Values of volume per atom, maximum zone-centre phonon frequency without LO shift, minimum optical phonon frequency and formation energy across crystals that contain vanadium

We report the calculated volume per atom, maximum zone-centre phonon frequency without LO shift, minimum optical phonon frequency and formation energy of 11 crystals that contain vanadium. All values come from PBEsol runs in the unnamed code.

```json
[
  {"crystal": "VCu3 (P6_3/mmc)", "volume per atom (Å³)": 11.99, "max. phonon at Γ, no LO shift (cm⁻¹)": 276, "min. optical phonon at Γ (cm⁻¹)": 97.9, "formation energy (eV/atom)": 0.2012},
  {"crystal": "HfVMn2 (Heusler)", "volume per atom (Å³)": 13.25, "max. phonon at Γ, no LO shift (cm⁻¹)": 249, "min. optical phonon at Γ (cm⁻¹)": 226.6, "formation energy (eV/atom)": -0.1480},
  {"crystal": "V3Ni2 (I4/mmm)", "volume per atom (Å³)": 11.74, "max. phonon at Γ, no LO shift (cm⁻¹)": 315, "min. optical phonon at Γ (cm⁻¹)": 116.4, "formation energy (eV/atom)": -0.1735},
  {"crystal": "TaVIr (Pnma)", "volume per atom (Å³)": 15.37, "max. phonon at Γ, no LO shift (cm⁻¹)": 330, "min. optical phonon at Γ (cm⁻¹)": 70.9, "formation energy (eV/atom)": -0.2175},
  {"crystal": "VWSi2Ge2 (P4/mmm)", "volume per atom (Å³)": 13.75, "max. phonon at Γ, no LO shift (cm⁻¹)": 388, "min. optical phonon at Γ (cm⁻¹)": 139.3, "formation energy (eV/atom)": -0.3129},
  {"crystal": "TiVGe2 (Imm2)", "volume per atom (Å³)": 14.86, "max. phonon at Γ, no LO shift (cm⁻¹)": 339, "min. optical phonon at Γ (cm⁻¹)": 120.2, "formation energy (eV/atom)": -0.3589},
  {"crystal": "Ti2VWSi4 (Pmm2)", "volume per atom (Å³)": 14.10, "max. phonon at Γ, no LO shift (cm⁻¹)": 435, "min. optical phonon at Γ (cm⁻¹)": 115.2, "formation energy (eV/atom)": -0.4246},
  {"crystal": "V3Ga2WC2 (P3m1)", "volume per atom (Å³)": 11.96, "max. phonon at Γ, no LO shift (cm⁻¹)": 709, "min. optical phonon at Γ (cm⁻¹)": 86.0, "formation energy (eV/atom)": -0.4671},
  {"crystal": "V3As (Pm-3n)", "volume per atom (Å³)": 12.75, "max. phonon at Γ, no LO shift (cm⁻¹)": 299, "min. optical phonon at Γ (cm⁻¹)": 153.3, "formation energy (eV/atom)": -0.5188},
  {"crystal": "VMoSi4 (Cmmm)", "volume per atom (Å³)": 12.93, "max. phonon at Γ, no LO shift (cm⁻¹)": 427, "min. optical phonon at Γ (cm⁻¹)": 196.7, "formation energy (eV/atom)": -0.5600},
  {"crystal": "Ta2VC3 (Immm)", "volume per atom (Å³)": 10.31, "max. phonon at Γ, no LO shift (cm⁻¹)": 708, "min. optical phonon at Γ (cm⁻¹)": 144.5, "formation energy (eV/atom)": -0.5977}
]
```

- Among these crystals, the formation energy of VCu3 is highest, at 0.2012 eV/atom. That of Ta2VC3 is lowest, at −0.5977 eV/atom.
- A higher formation energy mostly goes with a lower maximum zone-centre phonon frequency without LO shift.
- VWSi2Ge2 departs from this trend: its formation energy of −0.3129 eV/atom exceeds the −0.5188 eV/atom of V3As, yet its maximum zone-centre phonon frequency without LO shift of 388 cm⁻¹ is higher than the 299 cm⁻¹ of V3As.
- Another counterexample involves V3Ga2WC2 and VMoSi4. Although V3Ga2WC2 has the higher formation energy of the two (−0.4671 eV/atom against −0.5600 eV/atom), its maximum zone-centre phonon frequency without LO shift of 709 cm⁻¹ is higher than the value of 427 cm⁻¹ for VMoSi4.